This table contains band gap, ionisation energy and electron affinity of 13 films that contain silicon, computed at the LDA level with VASP. The calculations were performed on structures relaxed in advance with PBE.

| crystal | crystal structure | film | band gap (eV) | ionisation energy (eV) | electron affinity (eV) |
|---|---|---|---|---|---|
| Si2GeSn(11-20) | P3m1 | 4.1 Å, H-capped | 2.6 | 5.60 | 2.98 |
| SiGe3(10-10) | P6_3mc | 3.5 Å, H-capped | 1.5 | 5.04 | 3.52 |
| MgSiO3(11-20) | R3c | 7.3 Å | 3.4 | 7.04 | 3.61 |
| Si4GeSn(010) | Imm2 | 8.1 Å, H-capped | 0.8 | 4.62 | 3.82 |
| Si3GeC2(100) | C2 | 10.2 Å | 0.2 | 5.05 | 4.84 |
| HfSiC2(11-20) | R3m | 6.6 Å | 0.7 | 4.08 | 3.36 |
| Si5Ge(100) | Imm2 | 7.8 Å, H-capped | 1.1 | 4.83 | 3.72 |
| ZnSiN2(11-20) | P3m1 | 9.2 Å | 1.0 | 5.49 | 4.46 |
| SiO2(100) | P4_32_12 | 5.1 Å | 5.4 | 8.86 | 3.42 |
| SiC(110) | zinc blende | 6.2 Å, H-capped | 2.4 | 5.30 | 2.93 |
| SiGe2Pb(100) | Pmn2_1 | 8.4 Å | 0.2 | 4.85 | 4.67 |
| MgSiN2(100) | Pna2_1 | 13.3 Å | 2.2 | 5.08 | 2.89 |
| SiPb(11-20) | wurtzite | 8.8 Å | 0.3 | 4.77 | 4.49 |

In general, the electron affinity is smaller where the band gap is larger. One exception is given by SiO2(100) and MgSiN2(100), with values of band gap of 5.4 eV and 2.2 eV and values of electron affinity of 3.42 eV and 2.89 eV. Here the crystal with the larger band gap, SiO2(100), has the larger electron affinity. Another exception is found for MgSiO3(11-20) and HfSiC2(11-20). Although MgSiO3(11-20) has the larger band gap (3.4 eV against 0.7 eV), its electron affinity of 3.61 eV is larger than that of HfSiC2(11-20) (3.36 eV).